**Calculated maximum atomic spin moment and gap between filled and empty levels of point defects in crystals that contain titanium**

Each row of the table is one of 7 point defects in crystals that contain titanium. The columns give the maximum atomic spin moment and gap between filled and empty levels. All entries were obtained with HSEsol in VASP 6.6.1. Each crystal structure was first relaxed with r2SCAN. The present values were calculated afterwards.

```
crystal	crystal structure	defect	max. spin moment of an atom (μB)	gap between filled and empty levels (eV)
TiC	zinc blende	Cu interstitial, cell of 55 atoms	0.04	0.00
Zr2HfTiO8	I-4	In-doped, cell of 48 atoms	0.08	0.00
SrCaTi2O6	I-42m	Bi-doped, cell of 40 atoms	0.14	0.00
Ba4Zr2HfTiO12	I4mm	4.17% N	0.53	1.86
HfTiO4	Pmc2_1	Hf interstitial, cell of 25 atoms	0.72	0.79
PbTiO3	P4mm	Rh-doped, cell of 40 atoms	0.84	2.08
SrTiO3	I4/mcm	Mn-doped, cell of 40 atoms	2.88	2.71
```

The gap between filled and empty levels and the maximum atomic spin moment tend to rise together. This holds for most, though not necessarily all, entries. Ba4Zr2HfTiO12 with 4.17% N does not fit this pattern when set beside the Hf interstitial in HfTiO4. Its gap between filled and empty levels is larger, 1.86 eV against 0.79 eV. Its maximum atomic spin moment is smaller, 0.53 μB against 0.72 μB.